Computed formation energy, mean nearest-neighbour distance, band gap and density for crystals of space group Imma that contain oxygen

For 9 crystals of space group Imma that contain oxygen, we calculated the formation energy, mean nearest-neighbour distance, band gap and density with PBE, using the unnamed plane-wave code, and the results are collected in the table below.

```
crystal	formation energy (eV/atom)	mean nearest-neighbour distance (Å)	band gap (eV)	density (g/cm³)
SrZrO3	-3.285	2.19	3.6	5.317
SrHfO3	-3.328	2.18	4.0	7.457
La2ZrHfO7	-3.512	2.17	4.1	6.869
SrRuO3	-1.783	2.10	0.0	6.336
Co2SnO4	-1.017	2.03	0.0	6.007
TiZnNiO4	-1.897	1.98	0.6	5.169
MnZnNiO4	-1.374	1.94	0.0	5.573
Al3O4	-2.535	1.93	0.0	3.491
ZnCoNiO4	-1.093	1.92	0.0	5.912
```

The mean nearest-neighbour distance and the band gap largely move together, so a larger mean nearest-neighbour distance mostly comes with a larger band gap. An exception is SrZrO3: its mean nearest-neighbour distance is larger than that of La2ZrHfO7 (2.19 Å against 2.17 Å), yet its band gap is smaller (3.6 eV against 4.1 eV).